**Crystals of space group F-43m that contain oxygen, calculated effective electron masses**

This table gives 10 crystals of space group F-43m that contain oxygen with their effective electron masses, calculated in CP2K 2026.2 with PBE. All structures had been relaxed with PBEsol before these calculations. Mean atomic mass is taken from the formula alone. Some of these crystals exist only on paper, and calculations of this kind do not show which ones can be made.

| crystal | mean atomic mass (u) | electron mass (mₑ) |
|---|---|---|
| Li5PO | 11.7 | 0.134 |
| Li5AsO | 17.9 | 0.080 |
| MgZnAl4O8 | 23.3 | 0.363 |
| Li5SbO | 24.6 | 0.128 |
| SnSiO4 | 35.1 | 0.465 |
| KLiTaNbO6 | 41.6 | 0.407 |
| LaTiAlSnO6 | 42.8 | 1.141 |
| Zr6SnPbO8F12 | 43.9 | 1.083 |
| HfSiO4 | 45.1 | 0.644 |
| BaHfTiSnO6 | 57.8 | 0.685 |

The largest effective electron mass belongs to LaTiAlSnO6 (1.141 mₑ), the smallest effective electron mass to Li5AsO (0.080 mₑ). A larger effective electron mass generally goes with a higher mean atomic mass here, though not in every case. One exception: the effective electron mass of LaTiAlSnO6 is larger than that of HfSiO4, 1.141 mₑ against 0.644 mₑ, yet its mean atomic mass, 42.8 u, is lower than 45.1 u. For the 4 crystals that contain tin, mean effective electron mass is 0.844 mₑ. For all others it is 0.293 mₑ.